We calculated the effective electron mass and band gap of 7 crystals of two elements with LDA in PySCF 2.15.1. The results are collected in the table. The geometries were taken from an earlier relaxation with r2SCAN. The mean atomic mass is not a calculated result but follows directly from the formula.

| crystal | structure | electron mass (mₑ) | mean atomic mass (u) | band gap (eV) |
|---|---|---|---|---|
| SrSe | rock salt | 0.377 | 83.30 | 2.369 |
| RbBr | rock salt | 0.358 | 82.69 | 3.831 |
| CaSe | rock salt | 0.353 | 59.52 | 1.972 |
| Si11Ge | P3m1 | 0.275 | 31.80 | 0.538 |
| MgSe | rock salt | 0.271 | 51.64 | 1.480 |
| Si5Ge | P-3m1 | 0.264 | 35.51 | 0.351 |
| B6Sb | R-3m | 0.222 | 26.66 | 2.176 |

Of the crystals listed, SrSe has the largest effective electron mass (0.377 mₑ) and B6Sb the smallest (0.222 mₑ). Crystals with a larger effective electron mass mostly have a higher mean atomic mass as well. Si11Ge does not follow this tendency: its effective electron mass is larger than that of MgSe (0.275 mₑ compared with 0.271 mₑ), yet its mean atomic mass is lower (31.80 u compared with 51.64 u). With nearly equal effective electron mass, 0.358 mₑ for RbBr and 0.353 mₑ for CaSe, the two crystals still differ clearly in mean atomic mass, 82.69 u compared with 59.52 u.